Minimum direct gaps in a set of crystals that contain yttrium

This table collects SCAN results for the minimum direct gaps of 12 crystals that contain yttrium. I performed the calculations with VASP. The geometries come from an earlier relaxation with PBEsol, not from the method used for the properties. I list the mean atomic mass for reference. It follows from the chemical formula rather than from the calculations.

```
crystal   structure  mean atomic mass (u)  minimum direct gap (eV)
Y3ClO4       P4/mmm                 45.77                    2.545
Y2ScInN4        R3m                 49.20                    1.908
YAlO3          R-3c                 32.78                    5.807
YAl2GaO6         Cm                 30.86                    3.931
Y2Si2O7        C2/m                 31.45                    5.418
Y2Sc3N5        R-3m                 38.27                    1.060
Y2GaAsN4         Pm                 47.31                    0.932
Y2VAlO7          Cm                 33.43                    3.204
Y2GaInO6      P-6m2                 45.83                    3.125
YScO3           R-3                 36.37                    4.956
Y2O3          P-3m1                 45.16                    5.287
Y2AlInN4       P3m1                 46.96                    1.470
```

A larger minimum direct gap mostly goes along with a lower mean atomic mass in this set. An exception: Y2GaInO6 has a larger minimum direct gap than Y2Sc3N5 (3.125 eV against 1.060 eV), yet its mean atomic mass of 45.83 u is higher than the 38.27 u of Y2Sc3N5. In terms of minimum direct gap, YAlO3 (5.807 eV) and Y2GaAsN4 (0.932 eV) mark the two ends of the set.